The shear modulus, volume per atom and formation energy of 14 crystals that contain molybdenum were calculated with MACE-MPA-0 in MACE 0.3.16 and are gathered in the table that follows.

```
crystal	structure	shear modulus (GPa)	volume per atom (Å³)	formation energy (eV/atom)
WMoN2	C2/m	221.94	9.9	-0.3042
CrMo2N3	R-3c	168.54	9.4	-0.3873
Hf3W2MoC3N3	P31m	88.84	11.3	-0.5525
TiWMoSi6	Fmm2	157.06	13.5	-0.4569
FeMoB2	Pmc2_1	131.90	9.3	-0.3790
NbMo	I4_1/amd	74.73	16.8	-0.0679
CrNi6Mo	Pmm2	94.23	11.6	-0.0467
Ti3Al8Mo	Imm2	67.86	15.6	-0.3689
W3MoSi8	P2/m	195.34	13.5	-0.4012
NbNiMo2	Heusler	33.58	15.0	0.2257
Zr2Al12WMo	Pmmm	85.76	15.8	-0.3494
NiMo3	P2/m	70.87	14.5	0.1166
TiMo3C2N2	P3m1	130.55	10.2	-0.3913
V3Al2MoN2	P3m1	94.06	11.9	-0.6180
```

No crystal here exceeds WMoN2 in shear modulus, and none falls below NbNiMo2, whose value of 33.58 GPa compares with 221.94 GPa for WMoN2. On the whole, the volume per atom runs against the shear modulus. Where the shear modulus is higher, the volume per atom is usually smaller.

Compare W3MoSi8 with TiMo3C2N2. The former has the higher shear modulus, 195.34 GPa against 130.55 GPa, but its volume per atom is larger, 13.5 Å³ against 10.2 Å³. Averaged over the 3 crystals that contain nickel, the shear modulus is 66.23 GPa, against 128.78 GPa for the rest.